**Elastic constant C44 and Debye temperature across crystals of three elements**

The table lists the elastic constant C44 and Debye temperature of 10 crystals of three elements, calculated with r2SCAN in VASP.

| crystal | C44 (GPa) | elastic Debye temperature (K) |
|---|---|---|
| LaTlHg2 (Heusler) | 20 | 110.13 |
| BaMg2Bi2 (P-3m1) | 27 | 206.94 |
| In4Sb3As (P-43m) | 29 | 207.82 |
| MgCdSe2 (R3m) | 14 | 213.30 |
| BaAlSi (P-6m2) | 38 | 352.36 |
| GaPd5P (P4/mmm) | 67 | 355.15 |
| Hf3MoC4 (Pm-3m) | 189 | 587.94 |
| AlIn2N3 (P-3m1) | 116 | 597.74 |
| VAlFe2 (Heusler) | 161 | 710.37 |
| AlBP2 (R3m) | 69 | 719.29 |

Of all entries, Hf3MoC4 has the highest elastic constant C44, at 189 GPa, and MgCdSe2 the lowest, at 14 GPa. Broadly, a higher Debye temperature goes with a higher elastic constant C44 in this set. Compare AlBP2 and Hf3MoC4: AlBP2 has the higher Debye temperature, 719.29 K against 587.94 K, yet its elastic constant C44 of 69 GPa is lower than the 189 GPa found for Hf3MoC4. VAlFe2 and AlBP2 have nearly the same Debye temperature (710.37 K and 719.29 K) but clearly different elastic constants C44 (161 GPa and 69 GPa).